Crystals of space group P3m1: volume per atom and density

Below are 16 crystals of space group P3m1. Their volume per atom and density come from calculations with PET-OMat-S in UPET.

```
crystal       volume per atom (Å³)  density (g/cm³)
Ca3SiS                      29.142              2.1
Al2GaBBi4                   30.517              6.6
ZnHgPbSe3                   31.103              6.3
HfTaCrN3                    10.316             12.2
Al3NiPt                     15.096              7.4
Al4Ga4Sb5As3                27.631              4.6
TaWMo2N4                    10.363             12.3
Si5Pb3C4                    17.663              6.3
NbWSi2C4                    12.052              6.6
AlGaInAs3                   25.599              4.7
Zn3Cd3TeS5                  24.490              4.6
CuAg                        14.992              9.5
Si11Sn                      21.504              2.8
Zn3CdSe4                    25.136              5.2
HfAl2WN4                    10.041              9.8
GaB2Sb2As                   19.966              5.7
```

In most cases, a higher density goes with a smaller volume per atom. There may be exceptions. An exception is ZnHgPbSe3. Its density is higher than that of Si11Sn, at 6.3 g/cm³ against 2.8 g/cm³. Its volume per atom is larger, though, at 31.103 Å³ against 21.504 Å³. The atoms of ZnHgPbSe3 take up more room than those of Si11Sn. Even so, ZnHgPbSe3 is denser. This is because its atoms are heavier, with a mean mass of 118.35 u against 35.64 u. The same happens with Al2GaBBi4 and Zn3Cd3TeS5. Al2GaBBi4 has a higher density than Zn3Cd3TeS5, 6.6 g/cm³ compared with 4.6 g/cm³. Its volume per atom is larger, though: 30.517 Å³ compared with 24.490 Å³. Al2GaBBi4 is denser than Zn3Cd3TeS5 even with its larger volume per atom. This comes from the heavier atoms of Al2GaBBi4. Their mean mass is 121.30 u, while for Zn3Cd3TeS5 it is 68.44 u. The mean volume per atom is 10.240 Å³ for the 3 crystals that contain nitrogen. It is 22.684 Å³ for the other crystals. ZnHgPbSe3 has the largest volume per atom in the table, at 31.103 Å³. HfAl2WN4 has the smallest volume per atom, at 10.041 Å³.